**A table of minimum direct gap and formation energy for crystals of space group R-3m**

We calculated the minimum direct gap and formation energy of 6 crystals of space group R-3m with PBEsol+D3. The calculations used GPAW 26.7.0. The table gives the results. The column for mean atomic mass is derived from the formula rather than calculated.

| crystal | minimum direct gap (eV) | formation energy (eV/atom) | mean atomic mass (u) |
|---|---|---|---|
| RbClF2 | 3.554 | -1.83 | 39.73 |
| KClF2 | 3.510 | -1.80 | 28.14 |
| NaClF2 | 3.377 | -1.62 | 24.11 |
| ZnGeN2 | 1.084 | -0.03 | 41.51 |
| Al3GaH12 | 3.063 | 0.05 | 10.17 |
| GaIn3H12 | 1.828 | 0.27 | 26.64 |

Crystals with a higher formation energy tend to have a smaller minimum direct gap. Compare Al3GaH12 with ZnGeN2. The formation energy of Al3GaH12 is higher, at 0.05 eV/atom against -0.03 eV/atom. But its minimum direct gap is larger, at 3.063 eV against 1.084 eV.

Along NaClF2 3.377 eV, KClF2 3.510 eV, RbClF2 3.554 eV, the minimum direct gap goes up at each step. The series differs in one element, which moves down its group. The largest minimum direct gap in the table belongs to RbClF2 (3.554 eV). The smallest minimum direct gap belongs to ZnGeN2 (1.084 eV). The mean minimum direct gap is 3.480 eV among the 3 crystals that contain chlorine and 1.992 eV among the remaining ones.